Calculations with r2SCAN+D4 in the unnamed code supplied the mean nearest-neighbour distance, formation energy and minimum direct gap shown for the 8 crystals that contain strontium in this table. No calculation lies behind the mean atomic mass, which is determined by the composition given in the formula.

```
crystal,structure,mean nearest-neighbour distance (Å),mean atomic mass (u),formation energy (eV/atom),minimum direct gap (eV)
BaSrO4,Cmmm,1.866,48.2,-2.1012,3.07
Sr3Al2O6,I4/mmm,2.031,37.5,-3.2140,2.78
SrZn2O3,Immm,2.098,44.4,-2.1005,2.57
BaSrCu2S2F2,P4mm,2.447,56.8,-2.3259,2.02
Sr2NF,Fd-3m,2.611,52.1,-2.1092,1.78
SrCd2O3,Immm,2.279,60.1,-1.7923,1.16
Ba2Sr2P2O,I4/mmm,2.806,75.4,-1.8112,0.92
Sr3SiO,Pnma,2.676,61.4,-1.5009,0.55
```

Sorting the table by formation energy shows the minimum direct gap changing in the opposite direction in most cases, if not in all. Not every pair follows it, however. For BaSrO4 the formation energy is -2.1012 eV/atom and for BaSrCu2S2F2 it is -2.3259 eV/atom, so BaSrO4 has the higher formation energy, but its minimum direct gap of 3.07 eV is larger than the 2.02 eV found for BaSrCu2S2F2. The crystals BaSrO4 and Sr2NF have nearly the same formation energy, -2.1012 eV/atom and -2.1092 eV/atom, but their minimum direct gap differs clearly, at 3.07 eV and 1.78 eV. Of the crystals in the table, Sr3SiO has the highest formation energy, at -1.5009 eV/atom, and Sr3Al2O6 has the lowest, at -3.2140 eV/atom.